## Results for point defects in crystals that contain silicon: defect formation energy, maximum shift of a host atom and outward shift of the neighbours

Below are the defect formation energy, maximum shift of a host atom and outward shift of the neighbours of 7 point defects in crystals that contain silicon. They were calculated, not measured. The method was MACE-MPA-0, and the program was MACE.

```
crystal	crystal structure	defect	defect formation energy (eV)	max. shift of a host atom (Å)	mean outward shift of neighbours (Å)
Zn2SiGeN4	Pc	Si-on-Ge antisite, cell of 32 atoms	-2.28	0.11	-0.098
HfTiSi4	C2/m	Si vacancy (next to 2 Hf, 2 Si and 4 Ti), cell of 35 atoms	0.95	0.40	-0.048
Si3Ge3Sn2	P3m1	Si-on-Ge antisite (next to 4 Sn), cell of 32 atoms	0.20	0.08	-0.044
Y2AlSi2	Immm	Y vacancy, +1.5% biaxial strain in the (001) plane, cell of 34 atoms	3.15	0.09	-0.011
WSiGe	I4mm	Ge-on-Si antisite, cell of 27 atoms	0.59	0.02	0.019
LuScSi2O7	C2	Si vacancy, cell of 32 atoms	14.80	0.36	0.123
MoSiC2	P-4m2	Si vacancy, cell of 31 atoms	2.92	0.36	0.352
```

- The defect formation energy ranges from -2.28 eV for the Si-on-Ge antisite in Zn2SiGeN4 to 14.80 eV for the Si vacancy in LuScSi2O7.
- Where the defect formation energy is higher, the outward shift of the neighbours is mostly larger too.
- An exception appears with the Si vacancy in HfTiSi4 and the Si-on-Ge antisite in Si3Ge3Sn2. With 0.95 eV, the Si vacancy in HfTiSi4 has the higher defect formation energy, while the Si-on-Ge antisite in Si3Ge3Sn2 has 0.20 eV. The outward shift of the neighbours of the Si vacancy in HfTiSi4, -0.048 Å, is smaller than the -0.044 Å of the Si-on-Ge antisite in Si3Ge3Sn2.

Defect charge: neutral. Reference for exchanged atoms: the pure elements.